### Results for crystals of three elements: effective hole mass, maximum zone-centre phonon frequency without LO shift and formation energy

For 10 crystals of three elements, the table reports the effective hole mass, maximum zone-centre phonon frequency without LO shift and formation energy as calculated with PBEsol in the unnamed plane-wave code.

| crystal | structure | hole mass (mₑ) | max. phonon at Γ, no LO shift (cm⁻¹) | formation energy (eV/atom) |
|---|---|---|---|---|
| ScTaO4 | Pnc2 | 2.510 | 841.5 | -3.247 |
| Mg2Nb2O7 | C2/m | 1.539 | 909.2 | -2.738 |
| SrMgO2 | Cmcm | 1.149 | 662.7 | -2.675 |
| Y2Si2S7 | C2/m | 0.783 | 526.8 | -1.200 |
| Sc3InN4 | C2/m | 0.592 | 611.8 | -1.477 |
| LaLuSe3 | Pnma | 0.359 | 206.2 | -1.918 |
| LaInSe3 | Pnma | 0.347 | 202.0 | -1.235 |
| Cu4SO | P-43m | 0.338 | 603.1 | -0.212 |
| BeCd2Se3 | P3m1 | 0.262 | 537.6 | -0.543 |
| LaNiBi | half-Heusler | 0.178 | 143.1 | -0.704 |

As a rule, the formation energy is lower where the effective hole mass is larger, with some exceptions. Against the trend, the formation energy of Y2Si2S7 is higher than that of LaLuSe3, -1.200 eV/atom against -1.918 eV/atom, although its effective hole mass is larger, 0.783 mₑ against 0.359 mₑ.

Cu4SO and LaNiBi also break the tendency. The effective hole mass of Cu4SO is larger (0.338 mₑ against 0.178 mₑ), but its formation energy is higher, at -0.212 eV/atom against -0.704 eV/atom. The 4 crystals that contain oxygen have a mean formation energy of -2.218 eV/atom, the others a mean of -1.179 eV/atom. The table places Cu4SO at the top in formation energy with -0.212 eV/atom and ScTaO4 at the bottom with -3.247 eV/atom.